# Calculated effective electron mass, formation energy and mean nearest-neighbour distance: crystals that contain titanium

Here 12 crystals that contain titanium are listed with effective electron mass, formation energy and mean nearest-neighbour distance. These values were calculated in VASP with HSE06.

| crystal | electron mass (mₑ) | formation energy (eV/atom) | mean nearest-neighbour distance (Å) |
|---|---|---|---|
| SrTiO3 (I4/mcm) | 0.6 | -3.32 | 2.10 |
| Sr2HfTiO6 (I4/m) | 0.7 | -3.43 | 2.10 |
| Ti3SiO8 (P3m1) | 1.2 | -3.13 | 1.72 |
| SrCaTi2O6 (I-42m) | 0.7 | -3.31 | 2.06 |
| Na4TiZn2SnSe6S2 (Cm) | 0.3 | -0.98 | 2.52 |
| TiO2 (P6_3/mmc) | 1.0 | -3.20 | 1.80 |
| TiSiO4 (P6_3mc) | 2.7 | -3.09 | 1.65 |
| Li8TiSnO8 (Amm2) | 0.7 | -2.23 | 1.91 |
| TiIrSb (half-Heusler) | 0.6 | -1.06 | 2.64 |
| Ba2TiPbO6 (Fm-3m) | 0.4 | -2.51 | 2.17 |
| TiNiGe (half-Heusler) | 0.6 | -0.77 | 2.43 |
| Ti2SiGeO8 (I-4m2) | 3.0 | -2.64 | 1.72 |

At 2.64 Å, TiIrSb has the largest mean nearest-neighbour distance in the table. At the other end stands TiSiO4, with 1.65 Å. The mean nearest-neighbour distance and the effective electron mass tend to move in opposite directions in this table. One exception is TiIrSb. Its mean nearest-neighbour distance of 2.64 Å exceeds the 2.17 Å of Ba2TiPbO6. Its effective electron mass, 0.6 mₑ, is nevertheless larger than the 0.4 mₑ of Ba2TiPbO6. These results say nothing about whether each crystal can be synthesized. Some of the crystals exist only on paper.